Results for crystals of space group P4/mmm: formation energy and minimum optical phonon frequency

The table below lists the formation energy and minimum optical phonon frequency of 9 crystals of space group P4/mmm, calculated with MACE-MPA-0 in MACE 0.3.16. Keep in mind that the mean atomic mass is given by the formula. It is not an output of the calculations.

```
crystal	formation energy (eV/atom)	mean atomic mass (u)	min. optical phonon at Γ (cm⁻¹)
Ca2ScNbO6	-3.0804	31	-170
Ti2SiGe	-0.4730	49	105
ZrRu2PbO6	-1.2826	60	-228
PrMn2Ge2C	-0.3886	68	48
Fe2NiPd	-0.0242	69	144
NbGaCo2	-0.2354	70	114
InCu6Sn	0.0258	77	82
TaNbCo6	-0.1966	78	121
CuIr	0.2628	128	144
```

The formation energy and the minimum optical phonon frequency tend to move together in this table, although not every pair of crystals follows the pattern. Not every pair fits. Take InCu6Sn (formation energy 0.0258 eV/atom, minimum optical phonon frequency 82 cm⁻¹) and NbGaCo2 (formation energy −0.2354 eV/atom, minimum optical phonon frequency 114 cm⁻¹): InCu6Sn has the higher formation energy, yet its minimum optical phonon frequency is lower.

In the phonon table, a negative frequency stands for an imaginary one. An imaginary frequency means that the structure is not stable in this form. Whether all of these crystals can be made is not something these calculations can show. Some exist only as computed structures.